The density and mean nearest-neighbour distance tabulated here were calculated for 8 crystals of three elements. The calculations used vdW-DF-cx and were run in VASP. Mean atomic masses are included for reference. They are fixed by the composition and do not come from the calculations.

```
crystal   structure  density (g/cm³)  mean atomic mass (u)  mean nearest-neighbour distance (Å)
Al2PN         P-3m1             3.50                    25                               2.2071
Si5Ge6Pb         Cm             4.68                    65                               2.4344
SnTeS          P3m1             5.86                    93                               2.7666
SiGe5N8        R-3m             6.00                    36                               1.9276
Cd2PbP2       P-4m2             7.18                    99                               2.7885
AlGaNi2      P4/mmm             7.49                    54                               2.4890
Cu4PdSn       F-43m             9.74                    80                               2.5698
Ta4NiPt        I422            16.53                   163                               2.6129
```

As a rule, though not without exceptions, the crystals with a higher mean atomic mass are also those with a larger mean nearest-neighbour distance. Si5Ge6Pb and AlGaNi2 illustrate an exception: the mean atomic mass of Si5Ge6Pb (65 u) is higher than that of AlGaNi2 (54 u), but the mean nearest-neighbour distance of Si5Ge6Pb (2.4344 Å) is smaller than that of AlGaNi2 (2.4890 Å). The largest mean nearest-neighbour distance in the table belongs to Cd2PbP2 (2.7885 Å). The smallest mean nearest-neighbour distance belongs to SiGe5N8 (1.9276 Å).